## Maximum zone-centre phonon frequency without LO shift, minimum optical phonon frequency and Young's modulus of crystals of space group Cmmm

For 9 crystals of space group Cmmm, the table gives the maximum zone-centre phonon frequency without LO shift, minimum optical phonon frequency and Young's modulus as calculated with PET-OMAD-S using UPET 0.3.1.

| crystal | max. phonon at Γ, no LO shift (cm⁻¹) | min. optical phonon at Γ (cm⁻¹) | Young's modulus (GPa) |
|---|---|---|---|
| BiVO4 | 655.5 | −377 | 180.0 |
| VGaO4 | 790.8 | −353 | 239.2 |
| W2MoO9 | 946.7 | −306 | 268.4 |
| Ta3Nb | 166.3 | 49 | 66.5 |
| Au7Pd | 170.2 | 62 | 73.4 |
| TaW3Si8 | 405.0 | 114 | 375.3 |
| Hf4C3N | 683.2 | 118 | 412.5 |
| WMo | 238.6 | 152 | 282.8 |
| V4C3O | 789.7 | 214 | 400.3 |

The Young's modulus ranges from 66.5 GPa for Ta3Nb to 412.5 GPa for Hf4C3N. A higher Young's modulus mostly goes with a higher minimum optical phonon frequency. One exception is BiVO4. It has a higher Young's modulus than Ta3Nb, 180.0 GPa against 66.5 GPa, but a lower minimum optical phonon frequency, −377 cm⁻¹ against 49 cm⁻¹. In the table of phonon frequencies, a negative value denotes an imaginary frequency. Such a mode shows that the structure is not stable in this form.